**Results for point defects in crystals that contain palladium: distance to the site's neighbours, change in volume per atom, substitution energy and density of states near the Fermi level**

For 6 point defects in crystals that contain palladium, the distance to the site's neighbours, change in volume per atom, substitution energy and density of states near the Fermi level were calculated with PBE, using GPAW 26.7.0, and are collected in the following table.

```
crystal     crystal structure                      defect  mean distance to neighbours (Å)  change in volume (%)  substitution energy (eV)  DOS within 0.4 eV of the Fermi level (states/eV per atom)
PdIrGe                 P4/nmm  Pb-doped, cell of 24 atoms                           2.7184                 2.479                     1.557                                                        0.7
Pd2Te2SeS                  Pm   I-doped, cell of 24 atoms                           2.7952                 3.435                     0.495                                                        0.5
LiPd3              Cu3Au type  As-doped, cell of 32 atoms                           2.7628                 0.739                     0.168                                                        0.8
Li4Ga2PdPt                R3m  Si-doped, cell of 32 atoms                           2.5569                -1.043                    -0.106                                                        0.3
Cu3Pd              Cu3Au type  Pt-doped, cell of 32 atoms                           2.6366                 0.069                    -0.144                                                        0.4
PdSe2                    Pa-3  Sb-doped, cell of 24 atoms                           2.6571                 0.889                    -0.354                                                        0.6
```

The density of states near the Fermi level is highest for As-doped LiPd3 (0.8 states/eV per atom) and lowest for Si-doped Li4Ga2PdPt (0.3 states/eV per atom). Where the density of states near the Fermi level is higher, the distance to the site's neighbours is mostly larger too. This does not hold for Pb-doped PdIrGe and I-doped Pd2Te2SeS. The density of states near the Fermi level of Pb-doped PdIrGe is higher (0.7 states/eV per atom against 0.5 states/eV per atom), but its distance to the site's neighbours is smaller, at 2.7184 Å against 2.7952 Å. Neutral defects were assumed throughout, with energies referred to exchange of atoms with the pure elements.